Calculated mean nearest-neighbour distance, formation energy and density of crystals of space group P4_2/mmc

The following table gathers calculated values of the mean nearest-neighbour distance, formation energy and density for 8 crystals of space group P4_2/mmc. All of them come from r2SCAN calculations carried out in VASP.

```
crystal     mean nearest-neighbour distance (Å)  formation energy (eV/atom)  density (g/cm³)
InAuPd2                                   2.785                     -0.4100           12.948
PtO                                       2.050                     -0.4091           13.522
MnPtSb                                    2.718                     -0.4643           10.025
BaSrZrTiO6                                2.163                     -3.5484            5.692
MgAuPd2                                   2.719                     -0.4838           11.310
TlAuPd2                                   2.830                     -0.1571           14.601
PdS                                       2.330                     -0.4743            6.103
PbS                                       2.832                     -0.2307            6.108
```

The formation energy spans a range from -3.5484 eV/atom for BaSrZrTiO6 to -0.1571 eV/atom for TlAuPd2. On the whole, the formation energy is higher in crystals whose density is higher, although not in every case. A counterexample is provided by InAuPd2 and PbS. With a density of 12.948 g/cm³, InAuPd2 lies above PbS at 6.108 g/cm³, but its formation energy, at -0.4100 eV/atom, is lower than the -0.2307 eV/atom found for PbS.